**Crystals of space group P4_2/mnm that contain cobalt and their formation energy and lattice parameter a**

The table holds 6 crystals of space group P4_2/mnm that contain cobalt. It lists their formation energy and lattice parameter a. SevenNet was used to compute these with SevenNet-l3i5. The column for mean atomic mass needs no calculation. It follows directly from the formula.

| crystal | formation energy (eV/atom) | a (Å) | mean atomic mass (u) |
|---|---|---|---|
| LuCo4P2 | -0.80 | 7.00 | 67.52 |
| In3Co | -0.03 | 6.85 | 100.85 |
| CoGe3 | -0.04 | 6.51 | 69.21 |
| Al3Co | -0.41 | 6.33 | 34.97 |
| Ga3Co | -0.28 | 6.25 | 67.03 |
| Zn3Co | -0.07 | 6.24 | 63.77 |

The mean atomic mass mostly grows with the lattice parameter a. A few crystals may break this pattern. LuCo4P2 and In3Co go against this tendency. LuCo4P2 has the larger lattice parameter a, 7.00 Å against 6.85 Å. Yet its mean atomic mass is lower, 67.52 u against 100.85 u.